Here we turn to 14 films that contain sulfur. Their surface energy, mean nearest-neighbour distance and band gap, as listed in the table, come from calculations with PBEsol performed in VASP.

```
crystal,crystal structure,film,surface energy (J/m²),mean nearest-neighbour distance (Å),band gap (eV)
CoSbS(100),Pmn2_1,8.9 Å,1.28,2.2325,0.000
ReTeS(001),F-43m,15.0 Å,0.64,2.4656,0.000
SiS2(110),I-42d,11.4 Å,0.70,2.0929,2.403
PdSeS(001),P2_1/c,11.3 Å,0.69,2.2691,0.000
CdHgSeS(11-20),P3m1,8.5 Å,0.24,2.5164,1.216
MgZnSeS(11-20),P3m1,7.9 Å,0.37,2.3573,2.621
HgPbTeS(11-20),R3m,4.8 Å,0.23,2.6451,1.709
RbInS2(110),I-42d,10.4 Å,0.37,2.6188,2.066
MgZn3Se2S2(11-20),P3m1,9.8 Å,0.37,2.3527,2.244
Pb5Te2Se2S(11-20),R3m,4.4 Å,0.26,2.8213,1.374
NaCu4S4(11-20),P-3m1,3.8 Å,0.45,2.1887,0.000
TlS(101),I4/mcm,5.1 Å,0.23,2.6669,1.270
MgCdS2(11-20),P3m1,8.2 Å,0.48,2.4184,2.494
Li2S(110),antifluorite,16.1 Å,0.58,2.4182,3.382
```

Broadly speaking, mean nearest-neighbour distance and surface energy move in opposite directions: the crystals whose mean nearest-neighbour distance is larger mostly show a lower surface energy. Counter to this trend, the mean nearest-neighbour distance of ReTeS(001) (2.4656 Å) is larger than that of MgZn3Se2S2(11-20) (2.3527 Å), and yet the surface energy of ReTeS(001) (0.64 J/m²) is higher than that of MgZn3Se2S2(11-20) (0.37 J/m²).